Below are the mean nearest-neighbour distance, effective electron mass, effective hole mass and minimum direct gap for 9 crystals of space group Pmc2_1. All values are my own calculations, done with r2SCAN in the unnamed plane-wave code.

| crystal | mean nearest-neighbour distance (Å) | electron mass (mₑ) | hole mass (mₑ) | minimum direct gap (eV) |
|---|---|---|---|---|
| GaAlN2 | 1.90 | 0.257 | 0.631 | 3.565 |
| HfTiO4 | 1.89 | 1.623 | 3.739 | 3.518 |
| CaAlNO | 1.94 | 0.383 | 1.222 | 2.798 |
| MgZnSe2 | 2.48 | 0.176 | 0.457 | 2.505 |
| ZnBeTe2 | 2.50 | 0.321 | 0.355 | 2.333 |
| WSnO5 | 1.84 | 1.494 | 4.742 | 2.045 |
| AlCdNO | 1.92 | 0.239 | 1.070 | 1.927 |
| CdPbTe2 | 2.89 | 0.444 | 0.466 | 1.823 |
| Na2SrCdSb2 | 3.09 | 0.099 | 0.582 | 0.643 |

Sorting by effective hole mass roughly reverses the order by mean nearest-neighbour distance, since larger effective hole masses tend to come with smaller mean nearest-neighbour distances. One pair that does not fit is CaAlNO (effective hole mass 1.222 mₑ, mean nearest-neighbour distance 1.94 Å) and GaAlN2 (effective hole mass 0.631 mₑ, mean nearest-neighbour distance 1.90 Å). The effective hole mass of CaAlNO is larger, and still its mean nearest-neighbour distance is larger.